Computed ionisation energy, band gap and effective hole mass for sheets that contain hydrogen

Using rev-vdW-DF2 in VASP, we calculated the ionisation energy, band gap and effective hole mass of 6 sheets that contain hydrogen, and the results are listed below.

```
crystal,form,ionisation energy (eV),band gap (eV),hole mass (mₑ)
NiH2O2,3 layers,2.6,0.86,1.131
Si3H,single layer,4.8,0.90,0.217
GeH,2 layers,5.1,0.90,0.094
MgH2O2,3 layers,4.6,3.08,1.010
As3H5O10,single layer,7.9,3.30,4.026
ScHO2,2 layers,5.5,3.93,0.767
```

There is no obvious link between effective hole mass and band gap among these crystals. The table spans effective hole mass values from 0.094 mₑ for GeH up to 4.026 mₑ for As3H5O10.